**Computed bulk modulus, elastic constant C44 and elastic constant C11 for crystals of two elements**

I've put the bulk modulus, elastic constant C44 and elastic constant C11 of 7 crystals of two elements into the table below. The figures come from WC calculations run in Quantum ESPRESSO.

| crystal | structure | bulk modulus (GPa) | C44 (GPa) | C11 (GPa) |
|---|---|---|---|---|
| HgTe | zinc blende | 42.08 | 20.3 | 52.2 |
| HgSe | zinc blende | 51.33 | 21.6 | 60.8 |
| HgS | zinc blende | 59.74 | 23.4 | 70.0 |
| LaMg | CsCl type | 37.23 | 38.5 | 48.6 |
| ZrZn3 | Cu3Au type | 111.45 | 78.7 | 148.5 |
| CoSi2 | fluorite | 192.87 | 92.2 | 259.1 |
| TaC | rock salt | 340.77 | 179.6 | 752.4 |

Without a single exception, the ranking by bulk modulus matches the ranking by elastic constant C11. Going down the group in the series HgS 59.74 GPa, HgSe 51.33 GPa, HgTe 42.08 GPa, the bulk modulus falls at every step. The 3 crystals that contain mercury have a mean bulk modulus of 51.05 GPa, compared with 170.58 GPa for the rest. The bulk modulus is highest for TaC, at 340.77 GPa, and lowest for LaMg, at 37.23 GPa.